## Mean nearest-neighbour distance, elastic constant C33 and Young's modulus in a set of crystals of two elements

The table gives calculated mean nearest-neighbour distance, elastic constant C33 and Young's modulus for 6 crystals of two elements. The calculations were done in VASP 6.6.1 at the r2SCAN+D4 level.

| crystal | structure | mean nearest-neighbour distance (Å) | C33 (GPa) | Young's modulus (GPa) |
|---|---|---|---|---|
| GaS | R-3m | 2.330 | 41.9 | 56 |
| Bi2Se3 | R-3m | 2.898 | 33.0 | 49 |
| BiSe | P-3m1 | 2.926 | 35.6 | 47 |
| Bi2Te3 | R-3m | 3.103 | 29.2 | 43 |
| MgCl2 | R-3m | 2.494 | 21.5 | 33 |
| MgI2 | R-3m | 2.922 | 18.1 | 24 |

In general, the elastic constant C33 and the Young's modulus go up together, although not in every case. This does not hold for BiSe and Bi2Se3, though: the elastic constant C33 of BiSe is higher (35.6 GPa compared with 33.0 GPa), yet its Young's modulus is lower than that of Bi2Se3 (47 GPa compared with 49 GPa).